# Computed distance to the site's neighbours, change in volume per atom and maximum gap near the Fermi level for a set of point defects in crystals that contain zinc

For 10 point defects in crystals that contain zinc, the distance to the site's neighbours, change in volume per atom and maximum gap near the Fermi level were calculated with PBE in VASP. The values are given below.

\begin{tabular}{lrrrrr}
\hline
crystal & crystal structure & defect & mean distance to neighbours (Å) & change in volume (\%) & max. gap near the Fermi level (eV) \\
\hline
ZnSe & wurtzite & Sb-doped, cell of 36 atoms & 2.8159 & 3.34 & 0.82 \\
ZnTe & I-4m2 & 12.5\% I, −1.2\% biaxial strain in the (001) plane & 2.8748 & 2.94 & 0.93 \\
Mg5ZnSe6 & Cmmm & 8.33\% Br & 2.8960 & 1.81 & 0.74 \\
Zn3CdSe4 & Pmm2 & Br-doped, +1.2\% biaxial strain in the (100) plane, cell of 32 atoms & 2.7928 & 1.50 & 0.76 \\
ZnS & P6\_3mc & Al-doped, cell of 32 atoms & 2.3171 & 1.44 & 1.94 \\
Mg4Zn3O7 & R3m & 11.1\% Ga & 2.0888 & 1.40 & 1.77 \\
Mg3ZnO4 & R-3m & 16.7\% Al & 1.9784 & 0.50 & 2.36 \\
ZnSiN2 & P3m1 & Al-doped, cell of 36 atoms & 1.8892 & -0.21 & 0.80 \\
MgZnTe2 & Cm & 25\% Ag & 2.7877 & -1.00 & 1.31 \\
Na2ZnSe2 & Ibam & 25\% N & 1.9994 & -9.85 & 1.00 \\
\hline
\end{tabular}

Of all entries, the change in volume per atom is largest for Sb-doped ZnSe, at 3.34 %, and smallest for Na2ZnSe2 with 25% N, at −9.85 %. A larger distance to the site's neighbours tends to go with a larger change in volume per atom, though not in every case. Against the tendency, the change in volume per atom of Mg5ZnSe6 with 8.33% Br is smaller than that of Sb-doped ZnSe (1.81 % against 3.34 %), although Mg5ZnSe6 with 8.33% Br has the larger distance to the site's neighbours (2.8960 Å against 2.8159 Å). An exception is also observed between MgZnTe2 with 25% Ag and Mg4Zn3O7 with 11.1% Ga. With distance to the site's neighbours values of 2.7877 Å and 2.0888 Å, the larger distance to the site's neighbours belongs to MgZnTe2 with 25% Ag. However, the change in volume per atom of MgZnTe2 with 25% Ag (−1.00 %) is smaller than that of Mg4Zn3O7 with 11.1% Ga (1.40 %). The distance to the site's neighbours of Mg3ZnO4 with 16.7% Al (1.9784 Å) is close to that of Na2ZnSe2 with 25% N (1.9994 Å). Their changes in volume per atom, 0.50 % and −9.85 %, differ clearly.